## Table of mean nearest-neighbour distance and density of states near the Fermi level for films that contain lanthanum

The values of mean nearest-neighbour distance and density of states near the Fermi level in this table are calculated, not measured. They come from AM05 runs in SIESTA 5.4.2 for 7 films that contain lanthanum.

| crystal | crystal structure | film | mean nearest-neighbour distance (Å) | DOS within 0.2 eV of the Fermi level (states/eV per atom) |
|---|---|---|---|---|
| La2MgCd(110) | – | 11 Å, Mg at the surface | 3.29 | 1.1 |
| La2Bi(100) | I4/mmm | 4.6 Å | 3.29 | 2.1 |
| LaCd(110) | – | 11 Å, Cd at the surface | 3.27 | 1.1 |
| La2CdHg(110) | – | 11 Å, Hg at the surface | 3.22 | 1.0 |
| RbLi4La(11-20) | P6/mmm | 7.8 Å | 3.20 | 0.7 |
| La2ZnCd(110) | – | 11 Å, Zn at the surface | 3.18 | 1.1 |
| LaNi2Ge2(100) | I4/mmm | 4.2 Å | 2.41 | 0.8 |

Of all entries, La2Bi(100) shows the highest density of states near the Fermi level (2.1 states/eV per atom). The lowest density of states near the Fermi level belongs to RbLi4La(11-20) (0.7 states/eV per atom). Sorting by mean nearest-neighbour distance roughly sorts by density of states near the Fermi level in the same direction. The match is not exact. La2CdHg(110) has a larger mean nearest-neighbour distance than La2ZnCd(110), at 3.22 Å against 3.18 Å. Yet its density of states near the Fermi level is lower, at 1.0 states/eV per atom against 1.1 states/eV per atom.